### Calculated mean nearest-neighbour distance and Young's modulus for crystals of space group Pm

For 16 crystals of space group Pm, the mean nearest-neighbour distance and Young's modulus were calculated with PET-OMat-S+D3(BJ) using UPET 0.3.1, and the table gives the results.

| crystal | mean nearest-neighbour distance (Å) | Young's modulus (GPa) |
|---|---|---|
| SiGe3Sn2N8 | 1.84 | 134 |
| AlGa2BAs4 | 2.27 | 118 |
| Al4GaIn3As2P6 | 2.42 | 96 |
| Al2InBSb4 | 2.50 | 72 |
| HfPtSe2S2 | 2.48 | 60 |
| TiSn3Se5S3 | 2.59 | 48 |
| ZrSn3Se5S3 | 2.63 | 47 |
| HfSn3Se5S3 | 2.63 | 45 |
| Al8Se5S3 | 2.38 | 44 |
| BiSbTe2Se | 2.96 | 43 |
| GaIn3SeS3 | 2.49 | 42 |
| Mg3HgSe4 | 2.57 | 39 |
| In8Se5S3 | 2.59 | 38 |
| Mg4Zn4Te7Se | 2.64 | 38 |
| GaInTeSe | 2.59 | 37 |
| Bi3SbS4Br4 | 2.74 | 31 |

The highest Young's modulus in the table belongs to SiGe3Sn2N8, at 134 GPa, and the lowest to Bi3SbS4Br4, at 31 GPa. Crystals with a larger mean nearest-neighbour distance mostly have a lower Young's modulus.

Compare BiSbTe2Se with GaInTeSe: the mean nearest-neighbour distance is 2.96 Å against 2.59 Å, while the Young's modulus is 43 GPa against 37 GPa, so BiSbTe2Se has the higher Young's modulus despite the larger mean nearest-neighbour distance. Another case runs against the trend. ZrSn3Se5S3 has a larger mean nearest-neighbour distance than Mg3HgSe4, 2.63 Å against 2.57 Å, but its Young's modulus of 47 GPa is higher than the 39 GPa of Mg3HgSe4. Averaged over the 11 crystals that contain selenium, the Young's modulus is 44 GPa, against 90 GPa for the rest.